Calculated Poisson's ratio and volume per atom in crystals of space group P-62m

The table lists Poisson's ratio and volume per atom for 9 crystals of space group P-62m. All values were calculated with PET-OMat-S in UPET 0.3.1.

| crystal | Poisson's ratio | volume per atom (Å³) |
|---|---|---|
| PdPtSi | 0.37 | 14.8 |
| VWSi | 0.31 | 14.2 |
| YAlPt | 0.35 | 19.9 |
| ZrHfAl2Pd2 | 0.34 | 17.8 |
| Zr6GeBi2 | 0.30 | 22.9 |
| Hf5TiTe6 | 0.24 | 23.3 |
| CoMoGe | 0.31 | 13.5 |
| LiRuP | 0.28 | 12.8 |
| PdRuSi | 0.38 | 14.2 |

The Poisson's ratio is highest for PdRuSi (0.38). It is lowest for Hf5TiTe6 (0.24). Sorting the table by the volume per atom does not bring the Poisson's ratios into any clear order.